Crystals of four elements and their calculated net spin moments per atom

Calculations with PBEsol in VASP 6.6.1 give the net spin moments per atom for the 9 crystals of four elements in the table below. Unlike the other columns, the mean atomic mass needs no calculation of this kind, since the formula alone fixes it.

```
crystal     structure  mean atomic mass (u)  net moment per atom (μB)
TaMnSe2O2        Cmmm                    71                     0.000
Sr2ZrCrO6      P4/mmm                    41                     0.200
Zr3VMo2N6        P3m1                    50                     0.026
Hf2TiVO8         Cmm2                    49                     0.083
Zr2HfTiSe8       Pmm2                    87                     0.051
Cu2H3ClO3      P2_1/m                    24                     0.117
BaCaRu2O6      P4/mmm                    48                     0.345
Sr2ScRuO6        C2/m                    42                     0.282
Ba2TiRuO6        Pmm2                    52                     0.029
```

The net spin moment per atom is largest for BaCaRu2O6, at 0.345 μB, and smallest for TaMnSe2O2, at 0.000 μB. The net spin moment per atom and the mean atomic mass tend to move in opposite directions: crystals with a larger net spin moment per atom usually have a lower mean atomic mass. BaCaRu2O6 and Cu2H3ClO3 go against the tendency. Although the net spin moment per atom of BaCaRu2O6 is larger (0.345 μB versus 0.117 μB), its mean atomic mass is higher than that of Cu2H3ClO3 (48 u versus 24 u). Averaged over the 3 crystals that contain ruthenium, the net spin moment per atom is 0.219 μB, compared with 0.080 μB for the remaining crystals.